## Values of densities of states near the Fermi level for crystals of space group P-6m2

Calculated densities of states near the Fermi level are given here for 8 crystals of space group P-6m2. The method is PW91, and the program is PySCF. Relaxation of the structures was done separately, with PBE+D3(BJ). The mean atomic mass is taken from the formula, not from the calculations.

| crystal | DOS within 0.2 eV of the Fermi level (states/eV per atom) | mean atomic mass (u) |
|---|---|---|
| TaNbS4 | 0.805 | 67.02 |
| MoPI | 0.685 | 84.61 |
| TaReS4 | 0.655 | 82.57 |
| ReMoS4 | 0.580 | 68.40 |
| ReMoSe4 | 0.560 | 99.67 |
| ReMoTe4 | 0.532 | 132.09 |
| TaSnS4 | 0.466 | 71.32 |
| TaWS4 | 0.384 | 82.17 |

The density of states near the Fermi level does not follow the mean atomic mass in any clear way here. The mean atomic mass hardly separates TaReS4 (82.57 u) from TaWS4 (82.17 u). The density of states near the Fermi level does, at 0.655 states/eV per atom against 0.384 states/eV per atom.